The following table gives calculated values for 12 crystals of space group P3m1: the maximum atomic spin moment and Fermi velocity, obtained with PBE in Quantum ESPRESSO 7.5. Before these calculations, the structures had been relaxed with PBEsol. The mean atomic mass is not a result of the calculations. It follows directly from the chemical formula.

| crystal | max. spin moment of an atom (μB) | mean atomic mass (u) | mean Fermi velocity (×10⁵ m/s) |
|---|---|---|---|
| InCoAu2 | 1.595 | 141.92 | 2.8 |
| MnCoPt2 | 3.308 | 126.01 | 3.1 |
| Co2NiIr | 1.808 | 92.19 | 2.6 |
| CoAg | 1.783 | 83.40 | 4.9 |
| CoNiPd | 1.905 | 74.68 | 3.1 |
| Co2NiRu | 1.762 | 69.41 | 2.8 |
| CoNiCu | 1.703 | 60.39 | 3.1 |
| MnCoNi2 | 1.138 | 57.81 | 2.5 |
| Mn2SeS | 4.155 | 55.23 | 1.7 |
| Cu2NCl | 0.160 | 44.14 | 2.2 |
| Co2SO | 1.775 | 41.48 | 2.4 |
| Mn2NCl | 2.529 | 39.83 | 1.9 |

No clear connection between the maximum atomic spin moment and the mean atomic mass can be read from this table. If we take only the 4 crystals that contain manganese, the mean maximum atomic spin moment is 2.782 μB. The crystals outside this group give a mean of 1.561 μB.